Listed below are the calculated density of states near the Fermi level and work function of 14 films that contain gold. All values come from HSE06 calculations carried out in the unnamed plane-wave code. All calculations use crystal structures that had previously been relaxed with r2SCAN.

```
crystal          crystal structure    film  DOS within 0.2 eV of the Fermi level (states/eV per atom)  work function (eV)
Zn5Au(10-10)                 P-62m  16.5 Å                                                      0.170                3.70
InAu3Sb2(001)               I4/mmm   8.6 Å                                                      0.340                4.59
TiAu4(101)                    I4/m  16.9 Å                                                      0.315                5.03
AuSnSb(001)                  P2_13  10.0 Å                                                      0.254                4.43
Ta8Au(110)                  I4/mmm  20.4 Å                                                      0.736                4.85
V8Au(110)                   I4/mmm  18.8 Å                                                      0.751                4.63
Y5AuTe4(001)                  I4/m   9.1 Å                                                      0.488                3.20
AuPd2Te6(11-20)              P-31m  14.2 Å                                                      0.278                4.61
Ag8Au(100)                  I4/mmm  17.2 Å                                                      0.283                4.06
LaCuAuGe2(100)               I-4m2   8.5 Å                                                      0.369                3.95
Nb8Au(100)                  I4/mmm  19.3 Å                                                      0.812                3.77
SrZnAu5(100)                 I-4m2   3.6 Å                                                      0.312                4.69
Sc3AuRu2(110)               P4/mmm   9.2 Å                                                      0.495                3.97
Zr4AgAu(110)                P4/mmm   6.9 Å                                                      1.033                3.74
```

Of all crystals listed, Zr4AgAu(110) has the highest density of states near the Fermi level (1.033 states/eV per atom), while Zn5Au(10-10) has the lowest (0.170 states/eV per atom). No clear connection between the density of states near the Fermi level and the work function can be seen among these crystals. For Y5AuTe4(001) and Sc3AuRu2(110), the density of states near the Fermi level is nearly equal (0.488 states/eV per atom and 0.495 states/eV per atom), while the work function differs markedly (3.20 eV and 3.97 eV).